Calculated volume per atom and maximum zone-centre phonon frequency without LO shift of crystals of space group R3m that contain fluorine

Listed below are the volume per atom and maximum zone-centre phonon frequency without LO shift of 6 crystals of space group R3m that contain fluorine, as calculated with PET-MAD-S 1.6+D3(BJ) in UPET 0.3.1.

| crystal | volume per atom (Å³) | max. phonon at Γ, no LO shift (cm⁻¹) |
|---|---|---|
| LuAgPF | 16.215 | 322 |
| CsLaNF | 22.166 | 388 |
| MoAsF | 16.230 | 468 |
| LuAgNF | 14.539 | 491 |
| LiBiNF | 14.189 | 525 |
| LuAuH2F2 | 14.462 | 1577 |

Of all entries, CsLaNF has the largest volume per atom (22.166 Å³) and LiBiNF the smallest (14.189 Å³). A larger volume per atom usually comes with a lower maximum zone-centre phonon frequency without LO shift in this table, with some exceptions. Against this tendency, CsLaNF has a larger volume per atom than LuAgPF (22.166 Å³ against 16.215 Å³) but a higher maximum zone-centre phonon frequency without LO shift (388 cm⁻¹ against 322 cm⁻¹). With volume per atom values of 14.189 Å³ and 14.462 Å³, LiBiNF and LuAuH2F2 are almost alike in this respect. Their maximum zone-centre phonon frequency without LO shift, however, differs clearly, at 525 cm⁻¹ and 1577 cm⁻¹.